# Results for sheets that contain selenium: electron affinity and minimum direct gap

The electron affinity and minimum direct gap shown here for 12 sheets that contain selenium come from HSE06+D3(BJ) calculations run in VASP. The crystal structures were relaxed with PBE+D3(BJ) before these calculations.

```
crystal                   form  electron affinity (eV)  minimum direct gap (eV)
Al2SeS            single layer                   3.736                    3.524
Sb2Te2Se              2 layers                   4.312                    0.661
Sb2Se3                2 layers                   4.115                    1.355
InSe              single layer                   4.016                    2.548
GaInSe2               2 layers                   4.272                    1.840
As2Se3                3 layers                   4.561                    0.748
GeSn2Se6              2 layers                   5.412                    0.869
GaSe                  4 layers                   3.725                    1.967
SnSeS             single layer                   5.025                    1.823
Sb4Se3S3              2 layers                   3.996                    1.656
Bi2Se2S   parallel, Se over Se                   4.881                    1.298
GeAsSe                3 layers                   3.740                    2.426
```

Crystals with a larger electron affinity tend to have a smaller minimum direct gap. Not every pair fits. The electron affinity of SnSeS is larger than that of Sb2Te2Se (5.025 eV against 4.312 eV), and still the minimum direct gap of SnSeS is larger (1.823 eV against 0.661 eV). GeSn2Se6 comes out on top for electron affinity with 5.412 eV, while GaSe sits at the bottom with 3.725 eV.